The table below lists 8 crystals with the zinc-blende structure with their density, lattice parameter a and band gap. All of these values come from RPBE calculations run in the unnamed plane-wave code.

| crystal | density (g/cm³) | a (Å) | band gap (eV) |
|---|---|---|---|
| CdTe | 5.25 | 6.7225 | 0.6 |
| GaSb | 5.12 | 6.2848 | 0.0 |
| HgS | 6.88 | 6.0782 | 0.0 |
| GaAs | 4.92 | 5.8035 | 0.1 |
| GaP | 3.90 | 5.5543 | 1.5 |
| AlP | 2.26 | 5.5428 | 1.8 |
| BAs | 5.02 | 4.8407 | 1.3 |
| BP | 2.90 | 4.5745 | 1.3 |

In the series GaP 1.5 eV, GaAs 0.1 eV, GaSb 0.0 eV we swap one element for the next one down its group, and each swap lowers the band gap. The density and the band gap mostly pull in opposite directions here. Where the density is higher, the band gap is usually smaller. Not every pair fits. For CdTe the density is 5.25 g/cm³ and for GaSb it is 5.12 g/cm³, so CdTe is ahead there. Its band gap, however, is larger: 0.6 eV for CdTe, 0.0 eV for GaSb. Group the crystals into those that contain phosphorus, 3 of them, and the others. The mean band gap is 1.5 eV for the first group and 0.4 eV for the second. GaSb and BAs have nearly the same density, 5.12 g/cm³ and 5.02 g/cm³, but their band gap differs clearly: 0.0 eV against 1.3 eV.